Volume per atom and band gap of crystals that contain selenium

For 9 crystals that contain selenium, the volume per atom and band gap were calculated with r2SCAN in VASP 6.6.1, and the results are collected in the table. The mean atomic mass follows from the formula alone and does not come from the calculations.

```
crystal           mean atomic mass (u)  volume per atom (Å³)  band gap (eV)
MgSe (P4_2/mnm)                   51.6                  27.3            3.3
SrAl2B2Se7 (R32)                  59.7                  31.3            2.3
HgSnPbSe3 (P3m1)                 127.2                  26.7            0.0
CuWSe4 (P-1)                      93.9                  21.7            0.0
Ti5Se2S2 (C2/m)                   51.3                  17.3            0.0
NiSe (rock salt)                  68.8                  15.2            0.0
Ga2Se3 (C2/m)                     75.3                  23.0            0.0
NbSe (Pm-3m)                      85.9                  21.3            0.0
PdSe (P4_2/m)                     92.7                  20.1            0.0
```

On the whole, the volume per atom and the band gap rise together: where the volume per atom is larger, the band gap is mostly larger too. SrAl2B2Se7 and MgSe go against this tendency. The volume per atom of SrAl2B2Se7 is larger (31.3 Å³ against 27.3 Å³), while its band gap is smaller: 2.3 eV against 3.3 eV. The volume per atom ranges from 15.2 Å³ for NiSe to 31.3 Å³ for SrAl2B2Se7.